We calculated the mean nearest-neighbour distance and density for 10 crystals that contain tin with r2SCAN+D3(BJ) in the unnamed plane-wave code. The results are given in the table. Unlike the other columns, the mean atomic mass was not calculated but taken from the chemical formula.

| crystal | mean nearest-neighbour distance (Å) | density (g/cm³) | mean atomic mass (u) |
|---|---|---|---|
| Hf3SnO8 (Immm) | 2.07 | 8.73 | 65 |
| CdCuSn2O4 (P4mm) | 2.10 | 6.85 | 60 |
| CdSn5O6 (Pmm2) | 2.17 | 6.61 | 67 |
| SnO (P4/nmm) | 2.22 | 6.49 | 67 |
| SnSb2O4 (R-3m) | 2.32 | 6.44 | 61 |
| TiSn3O8 (Immm) | 2.00 | 6.35 | 44 |
| MgSnO3 (Cmcm) | 2.06 | 5.93 | 38 |
| Sr2SnO4 (Cmce) | 2.15 | 5.77 | 51 |
| Ti3SnO8 (Immm) | 1.96 | 5.02 | 33 |
| MoSn3S8 (P-6m2) | 2.55 | 4.59 | 59 |

The table showed a tendency for the mean atomic mass to be higher in crystals whose density was higher. Comparing MgSnO3 with MoSn3S8 gave a counterexample. The density of MgSnO3, 5.93 g/cm³, was higher than that of MoSn3S8, 4.59 g/cm³, whereas its mean atomic mass, 38 u, was lower than the 59 u found for MoSn3S8.

We found MoSn3S8 to be less dense than MgSnO3 even though its atoms were heavier. Its volume per atom was 21.357 Å³, compared with 10.693 Å³ for MgSnO3. Because density is the mean atomic mass divided by this volume, the larger volume of MoSn3S8 accounted for the result. The density was highest for Hf3SnO8 and lowest for MoSn3S8, with values of 8.73 g/cm³ and 4.59 g/cm³.